Films with (010) faces: computed mean nearest-neighbour distance and surface energy

We calculated mean nearest-neighbour distance and surface energy for 11 films with (010) faces with PET-OMat-S+D3(BJ) in UPET, and the results are collected in the table below.

\begin{tabular}{lrrrr}
\hline
crystal & crystal structure & film & mean nearest-neighbour distance (Å) & surface energy (J/m²) \\
\hline
AlGa3As2P2(010) & Cm & 9.8 Å & 2.3726 & 0.9 \\
In2CuAuO4(010) & C2/m & 6.6 Å & 1.9851 & 1.1 \\
TiO2(010) & Pbca & 4.6 Å & 1.8336 & 1.0 \\
Lu3NiPt2Bi3(010) & Imm2 & 6.9 Å & 2.7476 & 1.4 \\
BaCl2(010) & Pnma & 4.7 Å & 3.0564 & 0.3 \\
CeRhAs(010) & Pnma & 8.6 Å & 2.5557 & 1.7 \\
Cd4TeSeS2(010) & Cm & 6.4 Å & 2.5638 & 0.4 \\
Mg4TeSe3(010) & Cm & 10.8 Å & 2.5597 & 0.5 \\
Si2N2O(010) & Cmc2\_1 & 11.1 Å & 1.6562 & 2.3 \\
CsRbSiI5Br(010) & Imm2 & 11.9 Å & 2.8894 & 0.2 \\
AlGaInP3(010) & Cm & 4.0 Å & 2.3462 & 0.8 \\
\hline
\end{tabular}

For surface energy, the range runs from 0.2 J/m² for CsRbSiI5Br(010) up to 2.3 J/m² for Si2N2O(010). In most cases a larger mean nearest-neighbour distance goes along with a lower surface energy. Lu3NiPt2Bi3(010) goes against this: its mean nearest-neighbour distance is larger than that of AlGaInP3(010) (2.7476 Å against 2.3462 Å), yet its surface energy is higher (1.4 J/m² against 0.8 J/m²). If we split the table, the 3 crystals that contain oxygen come to 1.5 J/m² on average for surface energy, and the remaining ones to 0.8 J/m².